**Crystals that contain gallium: calculated mean nearest-neighbour distance, formation energy and density of states near the Fermi level**

We calculated the mean nearest-neighbour distance, formation energy and density of states near the Fermi level of 16 crystals that contain gallium at the PBE level with VASP 6.6.1. The values are listed in the table below. The mean atomic mass listed in the table is not a calculated quantity but follows directly from the chemical formula. It should be borne in mind that these calculations give no indication of whether every crystal listed can be synthesised. Some are known only as hypothetical structures.

| crystal | mean nearest-neighbour distance (Å) | formation energy (eV/atom) | mean atomic mass (u) | DOS within 0.2 eV of the Fermi level (states/eV per atom) |
|---|---|---|---|---|
| GaFeNiPt (F-43m) | 2.60 | -0.27 | 95 | 0.95 |
| Mn4AlGaC4 (C2/m) | 1.92 | 0.28 | 36 | 0.66 |
| ScTaGa2Si2 (C2) | 2.68 | -0.27 | 70 | 0.64 |
| Ga2NiSe4 (I-42m) | 2.40 | -0.42 | 73 | 0.62 |
| Hf6GaSn (P-6m2) | 3.08 | -0.22 | 157 | 0.57 |
| Mn4AlGaB4 (C2/m) | 2.01 | -0.40 | 36 | 0.54 |
| GaPt6Pb (P4/mmm) | 2.78 | -0.26 | 181 | 0.53 |
| AlGa (CsCl type) | 2.85 | 0.08 | 48 | 0.43 |
| LaGaGe (I-4m2) | 2.74 | -0.73 | 94 | 0.39 |
| Ga3Au (Fm-3m) | 2.89 | -0.04 | 102 | 0.35 |
| ZnGaAgAs2 (P2/m) | 2.69 | 0.11 | 79 | 0.34 |
| GaAgSi (half-Heusler) | 2.65 | 0.17 | 69 | 0.29 |
| GaSb2AsP2 (P3m1) | 2.54 | 0.09 | 75 | 0.20 |
| GaInSb2N4 (R3m) | 2.13 | 0.47 | 61 | 0.18 |
| Sc2Ga2SbAsP2 (Pmm2) | 2.51 | -0.47 | 61 | 0.14 |
| AlGaBiAs (R3m) | 2.57 | -0.10 | 95 | 0.09 |

The mean nearest-neighbour distance ranges from 1.92 Å for Mn4AlGaC4 to 3.08 Å for Hf6GaSn. In most cases, a crystal whose mean atomic mass is higher also has a mean nearest-neighbour distance that is larger. A comparison of AlGaBiAs and AlGa runs against this tendency. AlGaBiAs has the higher mean atomic mass of the two (95 u against 48 u), while its mean nearest-neighbour distance (2.57 Å) is smaller than that of AlGa (2.85 Å).